For 12 crystals that contain germanium I ran PET-MAD-S 1.6 calculations in UPET 0.3.1 to get the Poisson's ratio and Debye temperature. The values are in the table.

| crystal | structure | Poisson's ratio | elastic Debye temperature (K) |
|---|---|---|---|
| ZnAu2GeTe2Se2 | P1 | 0.283 | 134.01 |
| Cs2GeSnCl6 | P4/mmm | 0.292 | 200.13 |
| Li2MoGeSe6 | R-3 | 0.316 | 235.41 |
| NaTlGeF6 | F-43m | 0.298 | 243.70 |
| Si4GePb | P3m1 | 0.259 | 331.06 |
| RuGe2 | I4/mcm | 0.295 | 356.73 |
| Si5Ge6Sn | C2 | 0.256 | 370.18 |
| Si3Ge5 | P-43m | 0.251 | 384.06 |
| BeGeTeC | I2_12_12_1 | 0.259 | 406.94 |
| Zr3NbSi2Ge2 | Pm | 0.242 | 443.33 |
| Hf3Ge3N8 | Imm2 | 0.283 | 474.89 |
| Mo2Si3Ge | Amm2 | 0.141 | 676.69 |

I see a tendency for the Debye temperature to be lower where the Poisson's ratio is higher. Hf3Ge3N8 and Si5Ge6Sn do not fit the trend: Poisson's ratio 0.283 against 0.256, yet Debye temperature 474.89 K against 370.18 K, so the Debye temperature of Hf3Ge3N8 is higher.

I split the table: the 5 crystals that contain silicon average 0.230 in Poisson's ratio, the remaining ones 0.289. Of all rows, Li2MoGeSe6 shows the highest Poisson's ratio, at 0.316. The lowest Poisson's ratio belongs to Mo2Si3Ge, at 0.141.